Formation energy and minimum direct gap across crystals of space group R3m

The following table gives formation energy and minimum direct gap for 12 crystals of space group R3m. The values were obtained from r2SCAN+rVV10 calculations performed with VASP 6.6.1. The mean atomic mass requires no calculation beyond the formula and is given for reference.

```
crystal      formation energy (eV/atom)  mean atomic mass (u)  minimum direct gap (eV)
Zn3GeO4                         -1.4556                    42                    0.986
ScGeSbS4                        -0.9469                    53                    0.675
ScSbTe2S                        -0.9268                    91                    0.506
ScGeSbSe4                       -0.8233                    79                    0.329
Ga2SeS                          -0.7333                    63                    1.747
WSe2                            -0.6011                   114                    1.689
PbSnS3                          -0.5406                    84                    0.797
Bi2Te2S                         -0.3072                   141                    1.065
SiP                             -0.1688                    30                    2.206
GeSb2Te3S                       -0.1535                   104                    0.426
GeSb2Te2Se2                     -0.1516                   104                    0.678
TaBiC2                           0.6172                   103                    1.574
```

No clear relation between minimum direct gap and formation energy is evident in this table. The largest minimum direct gap in the table belongs to SiP (2.206 eV). The smallest belongs to ScGeSbSe4 (0.329 eV). For the 5 crystals that contain antimony, the minimum direct gap averages 0.523 eV. The remaining crystals average 1.438 eV.